Listed are 18 films with (0001) faces with their mean nearest-neighbour distance and density of states near the Fermi level, all computed at the PBEsol level in GPAW.

| crystal | crystal structure | film | mean nearest-neighbour distance (Å) | DOS within 0.2 eV of the Fermi level (states/eV per atom) |
|---|---|---|---|---|
| Co(0001) | – | 8 Å, Co at the surface | 2.3977 | 0.791 |
| Fe3Ru2(0001) | – | 10 Å, Ru at the surface | 2.4067 | 1.207 |
| Al2Cu2Ir(0001) | – | 10 Å, Ir at the surface | 2.4215 | 0.585 |
| Fe3Ge(0001) | P6_3/mmc | 6.2 Å | 2.4852 | 0.855 |
| VWSi4(0001) | – | 9 Å, V at the surface | 2.4878 | 0.610 |
| Al3Cu2(0001) | P-3m1 | 5.0 Å | 2.4959 | 0.351 |
| ZnAlGa(0001) | R-3m | 13.8 Å | 2.5522 | 0.342 |
| Te5S2(0001) | – | 14 Å, S at the surface | 2.5757 | 0.297 |
| NbSi2(0001) | P6_422 | 6.6 Å | 2.5817 | 0.890 |
| GaRu3(0001) | P6_3/mmc | 8.6 Å | 2.5946 | 1.368 |
| Ta3W2Mo10(0001) | – | 14 Å, W at the surface | 2.6218 | 0.702 |
| NbGe2(0001) | P6_222 | 9.0 Å | 2.6263 | 0.844 |
| NbW2Mo4(0001) | – | 13 Å, Nb at the surface | 2.6334 | 0.867 |
| TaAlGe(0001) | – | 9 Å, Al at the surface | 2.6359 | 0.631 |
| Ge(0001) | P6_3/mmc | 12.4 Å | 2.8491 | 0.466 |
| Li5In4(0001) | – | 9 Å, Li at the surface | 2.8580 | 0.274 |
| BaSn3(0001) | – | 8 Å, Sn at the surface | 3.1840 | 0.650 |
| Pb(0001) | – | 12 Å, Pb at the surface | 3.3816 | 0.518 |

Across these crystals, mean nearest-neighbour distance and density of states near the Fermi level vary without a clear connection.